The table below lists effective electron mass, effective hole mass and volume per atom for 7 crystals that contain silicon. All values were calculated at the r2SCAN level with VASP.

| crystal | electron mass (mₑ) | hole mass (mₑ) | volume per atom (Å³) |
|---|---|---|---|
| ZrSi2GeO8 (Pm) | 0.7 | 1.7 | 9.4 |
| Si3CN4 (Pm) | 0.5 | 0.6 | 10.6 |
| HfSiGe2O8 (Pm) | 0.5 | 1.5 | 9.7 |
| Si3Ge3N8 (Pm) | 0.4 | 1.3 | 11.4 |
| Si3Ge5Sn2C10 (C2) | 0.3 | 0.4 | 12.2 |
| MgSiP2 (I-42d) | 0.3 | 0.4 | 20.8 |
| ZnCuAgSiS4 (I-4) | 0.2 | 0.6 | 19.3 |

The largest volume per atom in the table belongs to MgSiP2 (20.8 Å³), the smallest to ZrSi2GeO8 (9.4 Å³). The effective electron mass and the volume per atom broadly move in opposite directions: a larger effective electron mass usually comes with a smaller volume per atom.

A counterexample is MgSiP2 against ZnCuAgSiS4: its effective electron mass is larger (0.3 mₑ against 0.2 mₑ), but its volume per atom of 20.8 Å³ is larger than the 19.3 Å³ of ZnCuAgSiS4. A mean volume per atom of 10.7 Å³ is found for the 4 crystals that contain germanium, and one of 16.9 Å³ for the rest.